This table lists 10 point defects in crystals that contain molybdenum together with their distance to the site's neighbours and change in volume per atom, each computed with PET-OMat-S as implemented in UPET.

| crystal | crystal structure | defect | mean distance to neighbours (Å) | change in volume (%) |
|---|---|---|---|---|
| RuMo | WC type | Nb-doped, cell of 36 atoms | 2.7905 | 0.5 |
| GaMoAs | I4mm | 11.1% Pb | 3.0625 | 5.6 |
| WMoSi3Ge | P4mm | Sb-doped, cell of 24 atoms | 2.7599 | 2.3 |
| TiMoN2 | P-6m2 | 11.1% Sb | 2.3126 | 2.0 |
| NbW2MoSi8 | Cmmm | 12.5% Ga | 2.6835 | 1.7 |
| NbMoN2 | P3m1 | 6.25% Se | 2.4404 | 4.3 |
| TaMo | Cmmm | 25% Fe | 2.7695 | -3.4 |
| WMoN2 | Pmm2 | V-doped, cell of 32 atoms | 2.1644 | -1.0 |
| MoB2 | P6/mmm | 25% Nb | 2.4262 | 1.6 |
| Mo3Se4 | R-3 | Te-doped, cell of 28 atoms | 2.7447 | 0.6 |

No clear relationship between the distance to the site's neighbours and the change in volume per atom emerges from this table. The largest distance to the site's neighbours in the table belongs to GaMoAs with 11.1% Pb (3.0625 Å), and the smallest to V-doped WMoN2 (2.1644 Å).